Band gap, mean nearest-neighbour distance and density in crystals of space group I-4m2

Using SIESTA 5.4.2 and the AM05 method, we computed the band gap, mean nearest-neighbour distance and density for 10 crystals of space group I-4m2, and the table gathers them in one place. Only the mean atomic mass does not come from the calculations, since it is determined by the formula.

```
crystal,band gap (eV),mean nearest-neighbour distance (Å),density (g/cm³),mean atomic mass (u)
AlGa2N3,2.50,1.9260,5.170,34.7
AlGa2As3,0.85,2.4712,4.651,65.2
ZrHfSe4,0.00,2.6396,6.304,97.6
NbAlO4,1.68,1.9374,4.410,30.6
ZnCd2S3,1.47,2.4520,4.577,64.4
Sc2AlInN4,1.38,2.1368,5.415,36.0
Si2Ge3Pb,0.00,2.4859,5.379,80.2
W4BS,0.00,2.2275,15.411,129.7
NbGaO4,1.78,1.9726,5.054,37.8
NbInO4,1.97,2.0098,5.299,45.3
```

Consider NbAlO4 1.68 eV, NbGaO4 1.78 eV, NbInO4 1.97 eV. As one element is replaced by the next heavier member of its group, the band gap increases each time. On the whole, the band gap and the mean nearest-neighbour distance move in opposite directions: where the band gap is larger, the mean nearest-neighbour distance is usually smaller. One exception is AlGa2As3. Its band gap of 0.85 eV is larger than the 0.00 eV of W4BS, but its mean nearest-neighbour distance, at 2.4712 Å, is larger than that of W4BS, at 2.2275 Å. If we separate the 3 crystals that contain niobium from the rest, the mean band gap comes to 1.81 eV for that group and 0.89 eV for the others.